We calculated substitution energy and distance to the site's neighbours for 13 arsenic-doped crystals with PET-OMat-S+D3(BJ), using UPET 0.3.1, and put the results in the table below.

| crystal | crystal structure | defect | substitution energy (eV) | mean distance to neighbours (Å) |
|---|---|---|---|---|
| Zn3Cd2SeS4 | R3m | As-doped, cell of 30 atoms | 2.326 | 2.3911 |
| GaSe | R3m | As-doped, cell of 28 atoms | 1.252 | 2.4327 |
| SrSi2 | P4_332 | As-doped, cell of 24 atoms | -0.106 | 2.4877 |
| W3MoS8 | Pmm2 | As-doped, cell of 24 atoms | 1.741 | 2.5640 |
| CdSe | zinc blende | As-doped, cell of 32 atoms | 1.800 | 2.5647 |
| W3MoSe3S5 | Cm | As-doped, cell of 24 atoms | 1.114 | 2.5663 |
| W2SeS3 | P3m1 | As-doped, cell of 24 atoms | 1.088 | 2.5757 |
| GaInSb2 | P1 | As-doped, cell of 36 atoms | -0.256 | 2.5915 |
| GaInSbP | P3m1 | As-doped, cell of 32 atoms | 0.072 | 2.5916 |
| TiSnS4 | P-3m1 | As-doped, −1.2% biaxial strain in the (0001) plane, cell of 24 atoms | 2.154 | 2.5918 |
| Hf3SeS5 | P3m1 | As-doped, cell of 36 atoms | 2.819 | 2.6327 |
| HfSn4Se3S7 | Cm | As-doped, cell of 30 atoms | 1.447 | 2.7117 |
| BiSb3Te6 | P1 | As-doped, cell of 30 atoms | 0.690 | 3.0028 |

The highest substitution energy in the table belongs to As-doped Hf3SeS5, at 2.819 eV, and the lowest to As-doped GaInSb2, at -0.256 eV. Between substitution energy and distance to the site's neighbours there's no clear relation in this table. Averaged over the 3 crystals that contain antimony, substitution energy comes to 0.169 eV. For all the others it's 1.564 eV.